### Calculated minimum direct gaps of crystals that contain selenium

Calculations with PW91 in FLEUR provide the minimum direct gaps of the 12 crystals that contain selenium shown in the table below. The crystal structures had been relaxed beforehand with PBE. The mean atomic mass given in the table is not a result of the calculations but follows directly from the formula.

<table>
<tr><th>crystal</th><th>structure</th><th>mean atomic mass (u)</th><th>minimum direct gap (eV)</th></tr>
<tr><td>Mg6ZnSnSe8</td><td>C2/m</td><td>60</td><td>1.4</td></tr>
<tr><td>Zn2SeS</td><td>P6_3mc</td><td>60</td><td>1.3</td></tr>
<tr><td>Zn3HgSeS3</td><td>P3m1</td><td>71</td><td>0.7</td></tr>
<tr><td>KNbSe2</td><td>P6_3/mmc</td><td>72</td><td>1.1</td></tr>
<tr><td>ScBiSeO2</td><td>I4mm</td><td>73</td><td>1.9</td></tr>
<tr><td>ZnSe2</td><td>Pa-3</td><td>74</td><td>0.9</td></tr>
<tr><td>ZrPbSeO2</td><td>P4/mmm</td><td>82</td><td>1.2</td></tr>
<tr><td>ZnIn2Se4</td><td>I-4</td><td>87</td><td>0.9</td></tr>
<tr><td>Mg2Hg2TeSe3</td><td>Cm</td><td>102</td><td>0.3</td></tr>
<tr><td>SnPbTeSe</td><td>R3m</td><td>133</td><td>0.3</td></tr>
<tr><td>Pb5Se3S2</td><td>R-3m</td><td>134</td><td>0.4</td></tr>
<tr><td>Pb2TeSe</td><td>R-3m</td><td>155</td><td>0.6</td></tr>
</table>

A mean minimum direct gap of 0.4 eV is found for the 3 crystals that contain tellurium, as against 1.1 eV for the rest of the table. As a rule, though with some exceptions, the crystals with a larger minimum direct gap are those with a lower mean atomic mass. ZrPbSeO2 departs from this tendency. Its minimum direct gap is larger than that of Zn3HgSeS3 (1.2 eV against 0.7 eV), yet its mean atomic mass is higher (82 u against 71 u).